Below you'll find mean nearest-neighbour distance and minimum optical phonon frequency of 11 crystals that contain indium, as calculated with MACE-MPA-0 in MACE 0.3.16. The column for mean atomic mass doesn't depend on the calculations at all, only on the formula.

<table>
<tr><th>crystal</th><th>structure</th><th>mean nearest-neighbour distance (Å)</th><th>mean atomic mass (u)</th><th>min. optical phonon at Γ (cm⁻¹)</th></tr>
<tr><td>MgTiIn2O6</td><td>P4/mmm</td><td>2.052</td><td>40</td><td>-205</td></tr>
<tr><td>InNi2Bi</td><td>Immm</td><td>2.752</td><td>110</td><td>-57</td></tr>
<tr><td>GaInCu2Pd2</td><td>P-6m2</td><td>2.585</td><td>87</td><td>-54</td></tr>
<tr><td>In2Cu3Au</td><td>P-6m2</td><td>2.633</td><td>103</td><td>-44</td></tr>
<tr><td>Cs2InAuBr6</td><td>I4/mmm</td><td>2.879</td><td>106</td><td>-33</td></tr>
<tr><td>GaIn3Te4</td><td>I422</td><td>3.039</td><td>116</td><td>-31</td></tr>
<tr><td>In2TeS</td><td>Fmmm</td><td>2.858</td><td>97</td><td>-29</td></tr>
<tr><td>Al2In4Sb2PN3</td><td>Pm</td><td>2.266</td><td>69</td><td>16</td></tr>
<tr><td>InPd2Sn</td><td>P4/mmm</td><td>2.838</td><td>112</td><td>42</td></tr>
<tr><td>InNi2Ge</td><td>Heusler</td><td>2.662</td><td>76</td><td>78</td></tr>
<tr><td>Sc2AlInN4</td><td>P2/m</td><td>2.191</td><td>36</td><td>122</td></tr>
</table>

There's no obvious connection between mean atomic mass and minimum optical phonon frequency in these numbers. The highest minimum optical phonon frequency in the table belongs to Sc2AlInN4 at 122 cm⁻¹, and the lowest to MgTiIn2O6 at -205 cm⁻¹. In the table above, any negative phonon frequency should be read as an imaginary one. That tells you the structure is not stable as it stands.